# Density of states near the Fermi level, work function and mean nearest-neighbour distance of films with (0001) faces

This table holds density of states near the Fermi level, work function and mean nearest-neighbour distance for 13 films with (0001) faces. The values come from PBE calculations in GPAW.

```
crystal       crystal structure                     film  DOS within 0.2 eV of the Fermi level (states/eV per atom)  work function (eV)  mean nearest-neighbour distance (Å)
NbInC2(0001)                  –   9 Å, In at the surface                                                        0.2               3.647                                 2.16
InAg2(0001)                   –  14 Å, In at the surface                                                        0.3               3.776                                 2.93
LiAg2(0001)               P-3m1                   13.7 Å                                                        0.3               3.998                                 2.76
WMo3(0001)                 R-3m                    5.5 Å                                                        1.1               4.036                                 2.54
TaSi2(0001)              P6_222                   15.4 Å                                                        0.6               4.213                                 2.59
NbGe2(0001)              P6_222                    9.1 Å                                                        0.9               4.218                                 2.64
Mn3Sn(0001)            P6_3/mmc                    8.6 Å                                                        1.0               4.404                                 2.56
Re(0001)               P6_3/mmc                    4.5 Å                                                        0.9               4.766                                 2.59
Cu(0001)                    hcp                   14.9 Å                                                        0.3               4.830                                 2.57
Co(0001)                      –  10 Å, Co at the surface                                                        1.0               4.960                                 2.45
Ru(0001)                      –   9 Å, Ru at the surface                                                        1.3               4.991                                 2.60
Pd(0001)                    hcp                    9.1 Å                                                        2.3               5.266                                 2.77
Ir(0001)                    hcp                    6.7 Å                                                        1.6               5.665                                 2.70
```

As a rule, a higher density of states near the Fermi level goes with a larger work function in this table. WMo3(0001) runs against this: its density of states near the Fermi level is higher than that of Cu(0001) (1.1 states/eV per atom against 0.3 states/eV per atom), but its work function is smaller (4.036 eV against 4.830 eV). Ir(0001) has the largest work function in the table (5.665 eV), and NbInC2(0001) has the smallest (3.647 eV).